This table holds calculated transverse speed of sound, elastic constant C11 and mean nearest-neighbour distance for 16 crystals of space group P4/nmm. I ran the calculations in UPET 0.3.1 at the PET-MAD-S 1.6 level. The column with the mean atomic mass is taken from the formula, not from the calculations.

| crystal | transverse speed of sound (km/s) | mean atomic mass (u) | C11 (GPa) | mean nearest-neighbour distance (Å) |
|---|---|---|---|---|
| SrAgSeBr | 1.542 | 88.6 | 62 | 2.9292 |
| WSe3 | 1.610 | 105.2 | 95 | 2.3356 |
| BaGaGeF | 1.835 | 74.7 | 84 | 2.6352 |
| NaMgBi | 1.923 | 85.4 | 60 | 3.0538 |
| ZrAg | 2.273 | 99.5 | 132 | 2.9088 |
| BaScGeF | 2.274 | 68.5 | 93 | 2.7128 |
| NaMgSb | 2.578 | 56.4 | 66 | 2.9808 |
| MgAgP | 2.624 | 54.4 | 136 | 2.6193 |
| NaMgAs | 2.872 | 40.7 | 88 | 2.7695 |
| RuWN | 2.884 | 99.6 | 643 | 2.2795 |
| VWN | 3.036 | 82.9 | 448 | 2.1239 |
| TaNbN | 3.104 | 96.0 | 413 | 2.2259 |
| MgCuP | 3.291 | 39.6 | 176 | 2.4842 |
| ZrHfN2 | 3.579 | 74.4 | 384 | 2.2619 |
| MoSiAs | 3.785 | 66.3 | 249 | 2.5472 |
| NaMgP | 4.275 | 26.1 | 92 | 2.6926 |

In this table the highest elastic constant C11 belongs to RuWN, with 643 GPa, and the lowest elastic constant C11 to NaMgBi, with 60 GPa. As a rule, the elastic constant C11 falls as the mean nearest-neighbour distance rises in this table, though not in every case. One deviation concerns ZrAg and BaGaGeF: with 2.9088 Å against 2.6352 Å, ZrAg has the larger mean nearest-neighbour distance, yet its elastic constant C11, 132 GPa, is higher than the 84 GPa of BaGaGeF. MgAgP and WSe3 also go against the tendency: MgAgP has the larger mean nearest-neighbour distance (2.6193 Å against 2.3356 Å), yet its elastic constant C11 is higher than that of WSe3 (136 GPa against 95 GPa). The elastic constant C11 of RuWN is 643 GPa and that of ZrHfN2 is 384 GPa, although the mean nearest-neighbour distance of the two hardly differs (2.2795 Å and 2.2619 Å). Not all of the crystals here are known to be makeable, and calculations of this kind do not decide it. Some exist only on paper.